None of the numbers in this table were measured. They are the volume per atom and density of 11 crystals of three elements, computed with HSE06 in the unnamed code. The mean atomic mass was not computed in the calculations but derived from the formula.

```
crystal                mean atomic mass (u)  volume per atom (Å³)  density (g/cm³)
Ta2AlRu3 (P4/mmm)                       115                  14.8            12.97
NiIrGe2 (Pmc2_1)                         99                  14.3            11.48
InNi6Sn (P-6m2)                          73                  12.5             9.69
Gd2BiO2 (I4/mmm)                        111                  20.9             8.82
VMoN (Imma)                              54                  10.9             8.18
Pb2TeSe (P4/mmm)                        155                  32.2             8.02
Nb2AlN (P6_3/mmc)                        57                  13.7             6.85
Ti4CN3 (I4/mmm)                          31                   9.5             5.38
TiMoSi4 (F222)                           43                  13.5             5.23
La2YO2 (I4/mmm)                          80                  29.4             4.51
MgZnSi (half-Heusler)                    39                  18.9             3.45
```

As a rule of thumb, the volume per atom follows the mean atomic mass here. A crystal whose mean atomic mass is higher mostly has a volume per atom that is larger. Compare InNi6Sn and MgZnSi: the mean atomic mass is higher for InNi6Sn (73 u, against 39 u), while the volume per atom is smaller (12.5 Å³, against 18.9 Å³).

The tendency does not hold for Ta2AlRu3 and La2YO2 either. Here Ta2AlRu3 is the crystal with the higher mean atomic mass, 115 u as opposed to 80 u, while its volume per atom (14.8 Å³) is smaller than that of La2YO2 (29.4 Å³). The 3 crystals that contain nitrogen have a mean volume per atom of 11.4 Å³, while the rest average 19.6 Å³. The volume per atom ranges from 9.5 Å³ for Ti4CN3 up to 32.2 Å³ for Pb2TeSe.